**Crystals that contain platinum: density and volume per atom**

We look at the density and volume per atom of 13 crystals that contain platinum. The numbers are calculated, not measured. The method is SCAN, and the program is VASP. The mean atomic mass follows from the formula, not from the calculations.

| crystal | density (g/cm³) | volume per atom (Å³) | mean atomic mass (u) |
|---|---|---|---|
| Fe2Ni9Pt (P4/mmm) | 10.519 | 10.98 | 70 |
| Mn2Ni9Pt (P4/mmm) | 10.278 | 11.22 | 69 |
| Al2Ni5Pt (R-3m) | 9.808 | 11.48 | 68 |
| FeCo2Pt (C2/m) | 12.205 | 12.54 | 92 |
| Co2NiPtSi2Ge2 (Pmm2) | 9.462 | 12.57 | 72 |
| AlCu2Pt (P2/m) | 11.322 | 12.80 | 87 |
| Ti2Al2Cu2PdPt (P-4m2) | 8.593 | 13.97 | 72 |
| PtRh (P4/nmm) | 17.485 | 14.15 | 149 |
| Pt2W (I4/mmm) | 21.230 | 14.97 | 191 |
| Ga3Pt2 (P-3m1) | 12.543 | 15.87 | 120 |
| HgPt3 (Cu3Au type) | 20.425 | 15.97 | 196 |
| Mg2Pt (antifluorite) | 6.871 | 19.63 | 81 |
| PtSn2 (fluorite) | 10.878 | 22.01 | 144 |

Pt2W has the highest density here, 21.230 g/cm³. Mg2Pt has the lowest, 6.871 g/cm³. The density and the mean atomic mass tend to go together. A higher density mostly comes with a higher mean atomic mass. An exception appears with Mn2Ni9Pt and Mg2Pt. Of the two, Mn2Ni9Pt has the higher density: 10.278 g/cm³ versus 6.871 g/cm³. Its mean atomic mass, however, is lower: 69 u versus 81 u. The atoms of Mg2Pt are heavier than those of Mn2Ni9Pt. Yet Mg2Pt is the less dense of the two. The reason is volume. Each atom of Mg2Pt takes up 19.63 Å³, against 11.22 Å³ for Mn2Ni9Pt. Density is mean atomic mass over volume per atom, so the extra room decides. Al2Ni5Pt and Ti2Al2Cu2PdPt give another counterexample. Here Al2Ni5Pt has a higher density than Ti2Al2Cu2PdPt, at 9.808 g/cm³ versus 8.593 g/cm³. But the mean atomic mass of Al2Ni5Pt is lower, at 68 u versus 72 u. Density is mean atomic mass divided by volume per atom. Ti2Al2Cu2PdPt has the heavier atoms. But its volume per atom is 13.97 Å³, compared with 11.48 Å³ for Al2Ni5Pt. That larger volume makes Ti2Al2Cu2PdPt the less dense crystal.